**Films with (001) faces: work function, density of states near the Fermi level and surface energy**

This entry lists 7 films with (001) faces together with their work function, density of states near the Fermi level and surface energy, which I obtained from PBEsol calculations in the unnamed code.

```
crystal       crystal structure    film  work function (eV)  DOS within 0.2 eV of the Fermi level (states/eV per atom)  surface energy (J/m²)
YP(001)               rock salt  16.8 Å                 4.2                                                       0.10                   0.85
AlAu2(001)               I4/mmm   8.7 Å                 4.8                                                       0.33                   1.47
NbB(001)                   Cmcm   6.3 Å                 3.6                                                       0.34                   3.59
YNi(001)                   Pnma   8.1 Å                 3.2                                                       0.73                   1.46
FeCo(001)                  Imma  15.9 Å                 5.0                                                       0.78                   2.65
Sr2AlO4(001)             I4/mmm   6.2 Å                 4.2                                                       1.09                   0.63
ThN(001)              rock salt   5.1 Å                 3.3                                                       1.29                   1.41
```

I see no clear relation between the surface energy and the density of states near the Fermi level in this table. NbB(001) has the highest surface energy in the table, 3.59 J/m², and Sr2AlO4(001) the lowest, 0.63 J/m².